### Calculated maximum shift of a host atom and outward shift of the neighbours of cobalt vacancies

Calculations with PBEsol in VASP 6.6.1 give the maximum shift of a host atom and outward shift of the neighbours for each of the 12 cobalt vacancies in the table.

```
crystal	crystal structure	defect	max. shift of a host atom (Å)	mean outward shift of neighbours (Å)
CoCO3	R-3c	Co vacancy, cell of 29 atoms	0.27	0.18
ZrCo2Si2	I4/mmm	Co vacancy, cell of 24 atoms	0.25	-0.25
HfCoNiSi2	I-4m2	Co vacancy, cell of 24 atoms	0.19	-0.19
Co2NiSi6	P-3m1	Co vacancy, cell of 35 atoms	0.17	-0.05
TiCoSi	P-62m	Co vacancy, cell of 26 atoms	0.11	0.00
ZnCoSiO4	Imma	Co vacancy, cell of 27 atoms	0.10	0.08
CoSi	P2_13	Co vacancy, cell of 31 atoms	0.09	-0.03
CoNi2Si6	I4/mmm	Co vacancy, cell of 35 atoms	0.09	-0.08
Al2CoO4	spinel	Co vacancy, cell of 27 atoms	0.08	0.06
CoSb3	Im-3	Co vacancy, cell of 31 atoms	0.05	-0.04
ScZrCo4	F-43m	Co vacancy, cell of 23 atoms	0.05	0.01
Zr4Co7Ge6	Im-3m	Co vacancy (6-fold site), cell of 33 atoms	0.01	0.00
```

No crystal in the table has an outward shift of the neighbours above that of the Co vacancy in CoCO3, which is 0.18 Å, and none has one below that of the Co vacancy in ZrCo2Si2, which is -0.25 Å. The maximum shift of a host atom does not rise or fall with the outward shift of the neighbours in any consistent manner here.